### Films that contain sulfur: calculated mean nearest-neighbour distance and surface energy

The table below lists the mean nearest-neighbour distance and surface energy of 16 films that contain sulfur, all calculated with PET-MAD-S 1.6 in UPET.

```
crystal,crystal structure,film,mean nearest-neighbour distance (Å),surface energy (J/m²)
Zr2CS(11-20),P6_3/mmc,6.8 Å,2.328,2.3
Nb2CS(11-20),P6_3/mmc,8.2 Å,2.243,2.1
Pd4S(100),P-42_1c,10.2 Å,2.312,1.4
Nb5Se2S2(001),C2/m,20.8 Å,2.545,0.7
ReTeS(001),F-43m,5.1 Å,2.430,0.6
Zn4CdS5(11-20),R3m,7.7 Å,2.297,0.5
MgZnHgS3(11-20),P3m1,6.0 Å,2.357,0.5
ZnAlInS4(11-20),R3m,9.9 Å,2.324,0.5
MgHgS2(11-20),R3m,8.1 Å,2.427,0.4
Zn2Cd2HgS5(11-20),R3m,8.0 Å,2.382,0.3
Cd2SeS(11-20),R3m,4.3 Å,2.492,0.3
Na3AsS4(001),I-43m,7.0 Å,2.422,0.3
Cs2S3(100),Cmc2_1,15.7 Å,2.628,0.2
Ag2SnSeS2(100),Cmc2_1,6.1 Å,2.428,0.2
KSbS2(001),C2/c,8.9 Å,2.609,0.2
Sn2SeS(11-20),R-3m,8.3 Å,2.670,0.1
```

The mean nearest-neighbour distance spans from 2.243 Å for Nb2CS(11-20) up to 2.670 Å for Sn2SeS(11-20). As a rule, though not a strict one, the crystals with a larger mean nearest-neighbour distance are those with a lower surface energy.

The tendency does not always hold. For Nb5Se2S2(001) the mean nearest-neighbour distance is 2.545 Å, for Zn2Cd2HgS5(11-20) it is 2.382 Å. The surface energy of Nb5Se2S2(001) is 0.7 J/m², which is higher than the 0.3 J/m² of Zn2Cd2HgS5(11-20). By mean nearest-neighbour distance alone, Zr2CS(11-20) (2.328 Å) and Pd4S(100) (2.312 Å) are hard to tell apart. Their surface energies, 2.3 J/m² and 1.4 J/m², are clearly different.